Results for crystals that contain zinc: maximum zone-centre phonon frequency without LO shift and shear modulus

For 10 crystals that contain zinc, we calculated the maximum zone-centre phonon frequency without LO shift and shear modulus with CHGNet 0.3.0, using the chgnet package. The results are collected in the table. The calculations say nothing about whether each of these crystals can be made. Some of them have so far existed only on paper.

| crystal | structure | max. phonon at Γ, no LO shift (cm⁻¹) | shear modulus (GPa) |
|---|---|---|---|
| Y2ZnNiO6 | R-3 | 700.6 | 45.5 |
| MgZnW2O8 | P2 | 803.4 | 37.6 |
| LiZnN | half-Heusler | 356.6 | 35.6 |
| ZnTeO4 | P2/c | 660.3 | 34.8 |
| ZnS | rock salt | 40.9 | 30.2 |
| MgZnCd2O4 | R3m | 524.1 | 24.5 |
| Zn2SeS | P-4m2 | 249.9 | 19.6 |
| ZnS | zinc blende | 227.8 | 15.7 |
| LiZnP | half-Heusler | 197.1 | 12.8 |
| LiZnAs | half-Heusler | 263.3 | 6.2 |

As a tendency, a crystal with a higher shear modulus also has a higher maximum zone-centre phonon frequency without LO shift. ZnS (rock salt) and LiZnAs go against this tendency. The shear modulus is 30.2 GPa for ZnS (rock salt) and 6.2 GPa for LiZnAs, so it is higher for ZnS (rock salt), but the maximum zone-centre phonon frequency without LO shift of ZnS (rock salt) is lower: 40.9 cm⁻¹ compared with 263.3 cm⁻¹. Look at the series LiZnN 35.6 GPa, LiZnP 12.8 GPa, LiZnAs 6.2 GPa. One element goes down its group from left to right, and the shear modulus decreases every time.